### Crystals that contain silver: computed density of states near the Fermi level, density, Fermi velocity and mean nearest-neighbour distance

Calculated values of the density of states near the Fermi level, density, Fermi velocity and mean nearest-neighbour distance are reported for 8 crystals that contain silver. All calculations were performed with GPAW at the PBEsol level.

| crystal | DOS within 0.2 eV of the Fermi level (states/eV per atom) | density (g/cm³) | mean Fermi velocity (×10⁵ m/s) | mean nearest-neighbour distance (Å) |
|---|---|---|---|---|
| InAgAu (half-Heusler) | 0.390 | 10.774 | 11.308 | 2.76 |
| InAgSi (I4mm) | 0.405 | 7.426 | 10.464 | 2.84 |
| Cu3Ag (C2/m) | 0.290 | 9.637 | 10.229 | 2.57 |
| Al2CuAg (P-6m2) | 0.257 | 6.317 | 8.383 | 2.62 |
| Ag3As (Pmm2) | 0.298 | 9.653 | 7.699 | 2.86 |
| MnAgPtSn (F-43m) | 0.377 | 11.918 | 6.319 | 2.78 |
| MnAgPtPb (F-43m) | 0.420 | 13.223 | 6.031 | 2.85 |
| AgSbSe2 (R-3m) | 0.153 | 7.072 | 5.045 | 2.81 |

With 0.420 states/eV per atom, the density of states near the Fermi level of MnAgPtPb is the highest in the set. The lowest density of states near the Fermi level, 0.153 states/eV per atom, is calculated for AgSbSe2. As a general tendency, crystals whose density is higher also have a higher density of states near the Fermi level. This tendency is not followed by Ag3As and InAgSi. Although the density of Ag3As is higher (9.653 g/cm³ against 7.426 g/cm³), its density of states near the Fermi level of 0.298 states/eV per atom is lower than the 0.405 states/eV per atom of InAgSi.